The density and lattice parameter a of crystals with the fcc structure as calculated

The table below lists the density and lattice parameter a of 13 crystals with the fcc structure, as I calculated them with PBE in VASP.

```
crystal	density (g/cm³)	a (Å)
Rb	1.56	7.12
Eu	6.16	5.46
La	6.24	5.29
Yb	8.18	5.20
Tm	8.22	5.15
Ce	8.87	4.72
As	6.44	4.26
Nb	8.24	4.21
Mo	9.92	4.00
F	3.14	3.42
N	3.06	3.12
C	2.72	3.08
H	0.56	2.28
```

Knowing the density of a crystal in this table tells little about its lattice parameter a. As is usual for PBE, the calculated volumes are slightly larger than measured, so the densities come out slightly low.